Table of shear modulus, minimum optical phonon frequency and bulk modulus for crystals that contain tantalum

Calculations with PET-OMat-S in UPET 0.3.1 supplied the shear modulus, minimum optical phonon frequency and bulk modulus shown below for 11 crystals that contain tantalum.

| crystal | structure | shear modulus (GPa) | min. optical phonon at Γ (cm⁻¹) | bulk modulus (GPa) |
|---|---|---|---|---|
| Ta3Te4 | C2/m | 44.53 | 64 | 74.59 |
| TaNbAl4Co6 | Pmm2 | 73.38 | 110 | 165.78 |
| TaVH | Cm | 42.23 | 172 | 175.48 |
| Ta3VP4 | Pmm2 | 119.83 | 115 | 189.70 |
| Ta2B | CdI2 type | 91.86 | 138 | 207.35 |
| TaNbMo2 | Heusler | 57.27 | 178 | 217.02 |
| TaCo3 | Cu3Au type | 119.78 | 164 | 225.43 |
| ScTaC2 | R-3m | 171.97 | 168 | 230.85 |
| HfTaNb2N4 | C2/m | 111.58 | 21 | 273.19 |
| Ti2Ta2VN5 | I4mm | 129.56 | 67 | 286.08 |
| Ta4WC5 | Immm | 172.26 | 53 | 334.39 |

There is a general tendency for the shear modulus to be higher in crystals with a higher bulk modulus. One exception is TaNbMo2: its bulk modulus of 217.02 GPa is higher than the 189.70 GPa of Ta3VP4, but its shear modulus, 57.27 GPa, is lower than that of Ta3VP4, 119.83 GPa. At one end of the range stands Ta4WC5, with a bulk modulus of 334.39 GPa. At the other stands Ta3Te4, with 74.59 GPa.